Here we compare minimum direct gaps for 9 crystals of space group P-3m1. The values come from calculations with HSE06, run in VASP. All structures come from an earlier relaxation with PBEsol. The calculations do not give the mean atomic mass. It follows directly from the formula.

\begin{tabular}{lrr}
\hline
crystal & mean atomic mass (u) & minimum direct gap (eV) \\
\hline
Pb2SeS & 131 & 1.74 \\
Mg3Te2S & 60 & 2.00 \\
Y2GaInO6 & 46 & 2.75 \\
Mg2SnS3 & 44 & 2.05 \\
YGa2InO6 & 44 & 3.84 \\
InF3 & 43 & 5.95 \\
YF3 & 36 & 10.10 \\
Sc2GaN3 & 34 & 3.22 \\
Al2GaN3 & 28 & 5.54 \\
\hline
\end{tabular}

The largest minimum direct gap belongs to YF3 (10.10 eV). The smallest minimum direct gap belongs to Pb2SeS (1.74 eV). Mean atomic mass and minimum direct gap tend to move in opposite directions. Where the mean atomic mass is higher, the minimum direct gap is mostly smaller. InF3 goes against this. Its mean atomic mass is higher than that of Sc2GaN3, 43 u against 34 u. Yet its minimum direct gap is larger: 5.95 eV against 3.22 eV. The 3 crystals that contain sulfur have a mean minimum direct gap of 1.93 eV. The others average 5.23 eV.